### A table of crystals of space group R-3 with their shear modulus and Poisson's ratio

The table lists 11 crystals of space group R-3 with their shear modulus and Poisson's ratio, calculated with MACE-MPA-0 in MACE 0.3.16.

| crystal | shear modulus (GPa) | Poisson's ratio |
|---|---|---|
| Li16Ta2P8O | 31 | 0.24 |
| ZnGeCl6 | 10 | 0.28 |
| Sc3AlO6 | 87 | 0.29 |
| La4AlGa3O12 | 85 | 0.29 |
| Hf2ZnHgO6 | 78 | 0.31 |
| InCu3S3 | 24 | 0.31 |
| GaInO3 | 72 | 0.32 |
| AlRuBi2O6 | 47 | 0.32 |
| W6Mo | 147 | 0.32 |
| MgGeS3 | 24 | 0.34 |
| Na6CuAgO4 | 11 | 0.38 |

The highest Poisson's ratio belongs to Na6CuAgO4, at 0.38. The lowest belongs to Li16Ta2P8O, at 0.24. The Poisson's ratio and the shear modulus vary here without a clear connection.